Calculations with G0W0@LDA, run in ABINIT, provide the band gaps of the 15 crystals that contain phosphorus in the table below. PBEsol provides the relaxed crystal structures that these calculations start from. The formula alone fixes the mean atomic mass, so this column does not depend on the calculations.

| crystal | mean atomic mass (u) | band gap (eV) |
|---|---|---|
| AlPO4 (I-4) | 20.33 | 9.08 |
| GaPO4 (I-4) | 27.45 | 7.95 |
| AlP (wurtzite) | 28.98 | 2.78 |
| AlP (zinc blende) | 28.98 | 2.42 |
| GaAlP2 (P-4m2) | 39.66 | 2.33 |
| GaAlP2 (P3m1) | 39.66 | 2.26 |
| Al2InAsP2 (Cm) | 50.94 | 2.13 |
| Al2AsP (P-4m2) | 39.96 | 1.85 |
| BP (wurtzite) | 20.89 | 1.81 |
| KHfPBr2 (P-6m2) | 81.67 | 1.77 |
| AlInAsP (Pmm2) | 61.92 | 1.50 |
| KZrPBr2 (P-6m2) | 64.22 | 1.39 |
| Ga3As2P (P3m1) | 65.00 | 1.24 |
| GaBP2 (P3m1) | 35.62 | 1.11 |
| B3SbAsP (P3m1) | 43.35 | 1.09 |

The band gap ranges from 1.09 eV for B3SbAsP to 9.08 eV for AlPO4. The band gap and the mean atomic mass tend to move in opposite directions: a larger band gap usually comes with a lower mean atomic mass. Al2InAsP2 runs against this tendency: its band gap is larger than that of GaBP2 (2.13 eV against 1.11 eV), yet its mean atomic mass is higher (50.94 u against 35.62 u).